## Effective electron mass and volume per atom for a set of crystals that contain vanadium

This table holds calculated values for 12 crystals that contain vanadium. It gives their effective electron mass and volume per atom. PBEsol in GPAW was used.

```
crystal    structure  electron mass (mₑ)  volume per atom (Å³)
VAlC2         P6_3mc                0.63                  11.6
VAlC2            R3m                0.67                  11.7
V2Cd2O7        Fd-3m                0.72                  11.1
V2MoO8          Cmm2                0.93                  12.9
SrCaScVO6        I-4                1.07                  11.7
YVO4        I4_1/amd                1.10                  13.1
YVPb2O6         Amm2                1.16                  15.3
Cs2LiVS4        Fddd                1.51                  29.8
Li7VAs4         C2/c                1.54                  17.7
V2ZnCdO7          C2                1.85                  12.9
Y2VAsO8        I-4m2                2.13                  13.1
MgV2O6          C2/m                2.66                  13.2
```

Crystals with a larger volume per atom mostly have a larger effective electron mass. One exception is YVPb2O6. It has a larger volume per atom than V2ZnCdO7 (15.3 Å³ against 12.9 Å³), but a smaller effective electron mass (1.16 mₑ against 1.85 mₑ). V2MoO8 and Y2VAsO8 have nearly the same volume per atom, 12.9 Å³ and 13.1 Å³. Their effective electron mass differs clearly: 0.93 mₑ against 2.13 mₑ.